Calculated minimum optical phonon frequency, minimum direct gap and isotopically pure lattice thermal conductivity at 300 K: crystals that contain selenium

Calculated minimum optical phonon frequency, minimum direct gap and isotopically pure lattice thermal conductivity at 300 K of 7 crystals that contain selenium are given below. Method: r2SCAN. Program: unnamed code.

```
crystal,structure,min. optical phonon at Γ (cm⁻¹),minimum direct gap (eV),"lattice thermal conductivity at 300 K, single isotopes (W/(m K))"
ZnBeSe2,Pmc2_1,63.96,3.0,19.97
Zn5Se4S,R3m,39.21,1.9,14.99
Zn4Te3Se,P-4m2,50.11,1.6,12.33
Zn3CdSeS3,R3m,65.88,2.0,11.57
MgCd3Te2Se2,P3m1,26.10,1.0,4.92
Cd4Te3Se,P-4m2,32.64,1.0,4.68
Zn3HgSeS3,P3m1,27.87,1.3,3.11
```

In most cases, the larger the minimum direct gap, the higher the minimum optical phonon frequency. The tendency does not hold for ZnBeSe2 and Zn3CdSeS3. Although the minimum direct gap of ZnBeSe2 (3.0 eV) is larger than that of Zn3CdSeS3 (2.0 eV), its minimum optical phonon frequency (63.96 cm⁻¹) is lower than that of Zn3CdSeS3 (65.88 cm⁻¹). The mean minimum direct gap is 1.2 eV among the 3 crystals that contain tellurium and 2.0 eV among the others. Some of these crystals exist only on paper. The calculations do not show whether each can be made.